Computed formation energy and maximum zone-centre phonon frequency without LO shift of crystals that contain aluminium

We calculated the formation energy and maximum zone-centre phonon frequency without LO shift of 9 crystals that contain aluminium with MACE-MPA-0 in MACE 0.3.16, and the table collects the results. Unlike the other columns, the mean atomic mass comes directly from the formula, not from the calculations.

| crystal | structure | formation energy (eV/atom) | max. phonon at Γ, no LO shift (cm⁻¹) | mean atomic mass (u) |
|---|---|---|---|---|
| AlGaIn6S8 | Amm2 | -0.56 | 407 | 65.1 |
| Al3Cu4AgPt2 | Cm | -0.35 | 371 | 83.3 |
| Y2ScAlO6 | R3 | -3.47 | 621 | 34.6 |
| La2TiAlSe6 | P4/mmm | -1.24 | 315 | 82.6 |
| YAl2N3 | Cmcm | -1.09 | 726 | 30.8 |
| ZnAl2O4 | spinel | -2.78 | 721 | 26.2 |
| TiAlBi2O6 | R-3 | -2.19 | 607 | 58.9 |
| Sc2AlGaSb4 | P3m1 | -0.25 | 258 | 84.2 |
| Al7Si7Ge2 | P3m1 | 0.26 | 415 | 33.2 |

A higher maximum zone-centre phonon frequency without LO shift tends to go with a lower mean atomic mass in this table. Al3Cu4AgPt2 and La2TiAlSe6 go against this tendency: Al3Cu4AgPt2 has the higher maximum zone-centre phonon frequency without LO shift (371 cm⁻¹ against 315 cm⁻¹), yet its mean atomic mass, 83.3 u, is higher than that of La2TiAlSe6, 82.6 u. YAl2N3 has the highest maximum zone-centre phonon frequency without LO shift in the table, 726 cm⁻¹, and Sc2AlGaSb4 the lowest, 258 cm⁻¹. Of the crystals listed, 3 contain oxygen. Their mean maximum zone-centre phonon frequency without LO shift is 650 cm⁻¹, compared with 415 cm⁻¹ for the others. The maximum zone-centre phonon frequency without LO shift is 407 cm⁻¹ for AlGaIn6S8 and 415 cm⁻¹ for Al7Si7Ge2, nearly the same. The mean atomic mass, however, is 65.1 u for AlGaIn6S8 and 33.2 u for Al7Si7Ge2.